Here we collect calculated values of the ionisation energy, band gap, surface energy and mean nearest-neighbour distance for 6 films with (100) faces that contain oxygen. Every value comes from r2SCAN calculations run in the unnamed plane-wave code.

| crystal | crystal structure | film | ionisation energy (eV) | band gap (eV) | surface energy (J/m²) | mean nearest-neighbour distance (Å) |
|---|---|---|---|---|---|---|
| YTaO4(100) | P2_1 | 15.3 Å | 7.0 | 3.41 | 1.28 | 2.010 |
| HfO2(100) | P4_2/nmc | 10.8 Å | 6.1 | 4.37 | 1.27 | 2.026 |
| HfSnO4(100) | Cmmm | 13.6 Å | 7.8 | 2.05 | 1.17 | 2.022 |
| KLaTiO4(100) | P4/nmm | 5.7 Å | 4.4 | 2.76 | 1.02 | 2.090 |
| Ba2ZrO4(100) | I4/mmm | 10.4 Å | 3.9 | 3.09 | 0.98 | 2.238 |
| CdSn2O3(100) | C2/m | 9.1 Å | 4.6 | 1.74 | 0.60 | 2.125 |

For the ionisation energy, the extremes are HfSnO4(100) (7.8 eV) and Ba2ZrO4(100) (3.9 eV), the former being the highest and the latter the lowest. The mean nearest-neighbour distance and the ionisation energy tend to move in opposite directions: a larger mean nearest-neighbour distance mostly goes with a lower ionisation energy. The trend does not hold for HfSnO4(100) and YTaO4(100). Although the mean nearest-neighbour distance of HfSnO4(100) is larger (2.022 Å against 2.010 Å), its ionisation energy of 7.8 eV is higher than the 7.0 eV of YTaO4(100). With mean nearest-neighbour distances of 2.026 Å and 2.022 Å, HfO2(100) and HfSnO4(100) are close in this respect, yet the ionisation energy is 6.1 eV for the one and 7.8 eV for the other.